The table lists the volume per atom and effective electron mass of 9 crystals of space group I-4m2 that contain oxygen, calculated with r2SCAN in VASP. Mean atomic masses follow from the composition and are not outputs of the calculations.

| crystal | mean atomic mass (u) | volume per atom (Å³) | electron mass (mₑ) |
|---|---|---|---|
| ScNbSi2O8 | 27 | 10.410 | 2.10 |
| Sc3Ti2N3O4 | 28 | 11.362 | 0.82 |
| LiLaV2O7 | 33 | 11.729 | 0.49 |
| CaZn2O3 | 36 | 13.524 | 0.29 |
| LiLaNb2O7 | 40 | 13.384 | 0.54 |
| HfSiO4 | 45 | 11.184 | 1.48 |
| ScTaO4 | 48 | 13.246 | 0.51 |
| ZrHf5Si2O16 | 54 | 10.342 | 2.37 |
| LiLaTa2O7 | 56 | 13.478 | 0.54 |

In most cases, the volume per atom is smaller where the effective electron mass is larger. The trend does not hold for LiLaTa2O7 and LiLaV2O7. Although the effective electron mass of LiLaTa2O7 is larger (0.54 mₑ versus 0.49 mₑ), its volume per atom, 13.478 Å³, is larger than that of LiLaV2O7, 11.729 Å³.